Crystals of three elements compared by density of states near the Fermi level and mean nearest-neighbour distance

For 16 crystals of three elements we give the density of states near the Fermi level and mean nearest-neighbour distance. All values were computed with optB88-vdW using VASP.

| crystal | structure | DOS within 0.2 eV of the Fermi level (states/eV per atom) | mean nearest-neighbour distance (Å) |
|---|---|---|---|
| TaWN2 | P3m1 | 0.6 | 1.981 |
| IrWO4 | Cmmm | 0.3 | 1.986 |
| SrNiO2 | P4/mmm | 0.6 | 2.094 |
| ZrTi3N4 | P-6m2 | 0.4 | 2.162 |
| WMoN2 | P6_3/mmc | 0.4 | 2.179 |
| TiNbN2 | P4/mmm | 0.5 | 2.181 |
| SiGe2C | P-4m2 | 0.1 | 2.181 |
| PdRuGe2 | Pmc2_1 | 0.2 | 2.503 |
| LiRh2As | Heusler | 0.6 | 2.575 |
| Y6Al2C | Fm-3m | 0.7 | 2.612 |
| TaCo2Ru | P4/mmm | 1.1 | 2.633 |
| CuAgRu | P3m1 | 1.0 | 2.653 |
| TiCuAg | P3m1 | 0.9 | 2.710 |
| CaAl2Ga2 | P-3m1 | 0.5 | 2.713 |
| Pb2NCl | R-3m | 0.1 | 2.734 |
| Sc2GeTe4 | R3m | 0.2 | 2.864 |

Of all the entries, Sc2GeTe4 has the largest mean nearest-neighbour distance, at 2.864 Å. The smallest is that of TaWN2, at 1.981 Å. No clear link between the mean nearest-neighbour distance and the density of states near the Fermi level can be seen here.